We calculated the formation energy, volume per atom and density of states near the Fermi level of 9 crystals that contain titanium. The method was RPBE. The calculations ran in SIESTA. Keep in mind that some of these crystals exist only on paper. The calculations do not show which of them can be made.

| crystal | structure | formation energy (eV/atom) | volume per atom (Å³) | DOS within 0.2 eV of the Fermi level (states/eV per atom) |
|---|---|---|---|---|
| HfTiVN3 | P3m1 | −1.5015 | 10.28 | 0.525 |
| Ti2Ta2VN5 | I4mm | −1.3298 | 10.18 | 0.524 |
| Ti2P | P-62m | −1.0511 | 15.19 | 0.906 |
| Ti2VMo2N5 | I4mm | −1.0008 | 9.89 | 0.531 |
| TiC | rock salt | −0.9001 | 10.38 | 0.150 |
| Ti2VW2N5 | I4mm | −0.8959 | 9.94 | 0.524 |
| TiNiSi | P-62m | −0.7928 | 13.59 | 0.657 |
| YTiSi | P4/nmm | −0.6757 | 21.07 | 1.047 |
| Ti6BiSb | P-6m2 | −0.1744 | 18.98 | 1.570 |

- As a rule, a larger volume per atom goes with a higher density of states near the Fermi level in this table.
- Compare TiC with Ti2VMo2N5. TiC has a volume per atom of 10.38 Å³, Ti2VMo2N5 one of 9.89 Å³. Still, TiC has a lower density of states near the Fermi level, with 0.150 states/eV per atom against 0.531 states/eV per atom.
- The largest volume per atom in the table belongs to YTiSi, at 21.07 Å³. The smallest belongs to Ti2VMo2N5, at 9.89 Å³.
- The mean volume per atom is 10.07 Å³ for the 4 crystals that contain vanadium. It is 15.84 Å³ for the others.